## Calculation results for crystals of three elements, volume per atom, formation energy and minimum direct gap

Calculations with WC in SIESTA gave the volume per atom, formation energy and minimum direct gap of 9 crystals of three elements. These values are collected in the table. Mean atomic mass depends only on the formula. It is not a result of the calculations.

| crystal | mean atomic mass (u) | volume per atom (Å³) | formation energy (eV/atom) | minimum direct gap (eV) |
|---|---|---|---|---|
| CdHgO2 (R-3m) | 86.2 | 16.3 | -0.780 | 0.216 |
| TiSiO4 (I-4m2) | 23.3 | 10.1 | -3.053 | 2.394 |
| Ga2AsP (R3m) | 61.3 | 21.8 | -0.350 | 0.909 |
| BaAu2O2 (I4_1/amd) | 112.7 | 18.6 | -1.194 | 1.599 |
| Sc5In2N7 (R-3m) | 39.5 | 11.7 | -1.650 | 1.471 |
| SrHfO3 (P4/mbm) | 62.8 | 13.6 | -3.570 | 3.767 |
| Ti2N2O (I4/mmm) | 27.9 | 14.1 | -2.223 | 0.952 |
| Nb2MoO8 (Cmm2) | 37.3 | 14.0 | -2.469 | 1.546 |
| Zn2TeS (R3m) | 72.6 | 24.1 | -0.431 | 0.302 |

The formation energy tends to fall as the minimum direct gap rises. It is mostly lower where the minimum direct gap is larger. Ga2AsP is an exception. Its minimum direct gap is larger than that of CdHgO2, 0.909 eV against 0.216 eV. Yet its formation energy is higher, -0.350 eV/atom against -0.780 eV/atom.